Log entry: mean nearest-neighbour distance and density of crystals of three elements

This entry collects mean nearest-neighbour distance and density of 13 crystals of three elements. We calculated everything with PET-OMat-S, using UPET. For the mean atomic mass, the formula is all we need, so it isn't a result of the calculations.

<table>
<tr><th>crystal</th><th>mean atomic mass (u)</th><th>mean nearest-neighbour distance (Å)</th><th>density (g/cm³)</th></tr>
<tr><td>PdPtSn2 (Pmn2_1)</td><td>135</td><td>2.706</td><td>11.224</td></tr>
<tr><td>Pd5Pt3Mo4 (C2)</td><td>125</td><td>2.738</td><td>13.668</td></tr>
<tr><td>HgRu3C (Pm-3m)</td><td>103</td><td>2.221</td><td>12.411</td></tr>
<tr><td>RbLaSe2 (R-3m)</td><td>96</td><td>3.164</td><td>4.569</td></tr>
<tr><td>CoNi2Pt (P2/m)</td><td>93</td><td>2.573</td><td>12.632</td></tr>
<tr><td>Cu6PdPt (Fm-3m)</td><td>85</td><td>2.626</td><td>11.072</td></tr>
<tr><td>In2AsN (R3m)</td><td>80</td><td>2.323</td><td>5.927</td></tr>
<tr><td>Zn5Ni4Ag (P4/mmm)</td><td>67</td><td>2.538</td><td>8.658</td></tr>
<tr><td>TiWC2 (R-3m)</td><td>64</td><td>2.176</td><td>10.286</td></tr>
<tr><td>LaYO3 (P-3m1)</td><td>55</td><td>2.358</td><td>6.032</td></tr>
<tr><td>Cu6SeS5 (Cm)</td><td>52</td><td>2.233</td><td>4.926</td></tr>
<tr><td>CaNi2Si2 (I4/mmm)</td><td>43</td><td>2.463</td><td>4.630</td></tr>
<tr><td>NbSiC2 (R3m)</td><td>36</td><td>1.969</td><td>4.827</td></tr>
</table>

The density of Pd5Pt3Mo4 is highest in the table at 13.668 g/cm³, while that of RbLaSe2 is lowest at 4.569 g/cm³. On the whole, crystals with a higher density also have a higher mean atomic mass, though not every pair follows this. TiWC2 and RbLaSe2 don't fit this. The density of TiWC2 is higher (10.286 g/cm³ vs. 4.569 g/cm³), but its mean atomic mass of 64 u is lower than the 96 u of RbLaSe2. Although the atoms of RbLaSe2 are heavier on average than those of TiWC2, RbLaSe2 is the less dense one. Its volume per atom is 34.740 Å³ compared with 10.321 Å³, and that more than makes up for the extra mass. If we group the 4 crystals that contain platinum on their own, their density averages 12.149 g/cm³. The others average 6.918 g/cm³. PdPtSn2 and Cu6PdPt sit side by side in density, at 11.224 g/cm³ and 11.072 g/cm³, but come apart in mean atomic mass, at 135 u and 85 u.